## Computed electron affinity, band gap and ionisation energy across films that contain barium

For 8 films that contain barium, the electron affinity, band gap and ionisation energy were calculated with LAK using VASP, and the table gives the results. The geometries used here were relaxed with r2SCAN in an earlier step.

```
crystal           crystal structure                     film  electron affinity (eV)  band gap (eV)  ionisation energy (eV)
Ba2YNbO6(110)                 Fm-3m                   12.0 Å                    2.78            2.7                   5.457
Ba2TlPCl2(11-20)              P-6m2                    8.9 Å                    2.28            0.6                   2.920
BaCd2P2(10-11)                P-3m1                   10.3 Å                    2.20            1.7                   3.862
BaSrTe2(001)                      –  13 Å, Ba at the surface                    2.17            2.1                   4.229
BaCl2(001)                     Pnma                    4.7 Å                    1.93            6.3                   8.237
BaO2(001)                    I4/mmm                    6.8 Å                    1.59            3.1                   4.685
BaGeO3(001)              P2_12_12_1                   19.3 Å                    1.45            4.0                   5.484
BaCSNCl(010)                 P2_1/m                    9.3 Å                    1.39            4.6                   6.004
```

At 6.3 eV, the band gap of BaCl2(001) is the largest in the set, and at 0.6 eV, that of Ba2TlPCl2(11-20) is the smallest. The band gap and the ionisation energy mostly rise together across the table. The tendency fails for BaO2(001) and Ba2YNbO6(110). Although BaO2(001) has the larger band gap, 3.1 eV against 2.7 eV, its ionisation energy of 4.685 eV is lower than the 5.457 eV of Ba2YNbO6(110).